### Computed density of states near the Fermi level, lattice parameter a and band gap of crystals of space group I-42m that contain sulfur

The table below lists the density of states near the Fermi level, lattice parameter a and band gap of 6 crystals of space group I-42m that contain sulfur, all calculated with PBEsol in the unnamed plane-wave code.

```
crystal	DOS within 0.2 eV of the Fermi level (states/eV per atom)	a (Å)	band gap (eV)
Al3GaS4	0.07	7.364	0.0
Au3PS4	0.07	5.510	0.0
MnCu2SnS4	0.16	5.415	0.0
Cu3SbS4	0.26	5.339	0.0
ZnCu2PbS4	0.29	5.469	0.0
Cu2PS4	0.86	5.310	0.0
```

There is a general tendency for the lattice parameter a to decrease as the density of states near the Fermi level increases, with some departures from it. One departure concerns ZnCu2PbS4 and MnCu2SnS4. The density of states near the Fermi level is 0.29 states/eV per atom for ZnCu2PbS4 and 0.16 states/eV per atom for MnCu2SnS4, while the lattice parameter a is 5.469 Å and 5.415 Å respectively, so the lattice parameter a of ZnCu2PbS4 is larger despite the higher density of states near the Fermi level. Among the crystals listed, Al3GaS4 has the largest lattice parameter a, at 7.364 Å, while Cu2PS4 has the smallest, at 5.310 Å.